## The band gap, density and volume per atom of crystals of space group Ima2 from calculation

For 6 crystals of space group Ima2, the band gap, density and volume per atom listed in the table are results of calculations carried out with VASP at the rev-vdW-DF2 level.

| crystal | band gap (eV) | density (g/cm³) | volume per atom (Å³) |
|---|---|---|---|
| BeBrCl | 5.62 | 2.862 | 24.055 |
| SiSeS | 1.94 | 2.960 | 26.012 |
| SiPBr | 0.89 | 2.893 | 26.585 |
| SiTeS | 0.76 | 3.478 | 29.878 |
| GePBr | 0.00 | 3.661 | 27.748 |
| Au2WS4 | 0.00 | 7.412 | 22.597 |

At one end of the range of volumes per atom stands SiTeS with 29.878 Å³, at the other Au2WS4 with 22.597 Å³. Knowing the band gap of a crystal in this set says little about its volume per atom, since the two vary without any evident pattern. Averaged over the 3 crystals that contain silicon, the volume per atom is 27.492 Å³, while the other crystals average 24.800 Å³.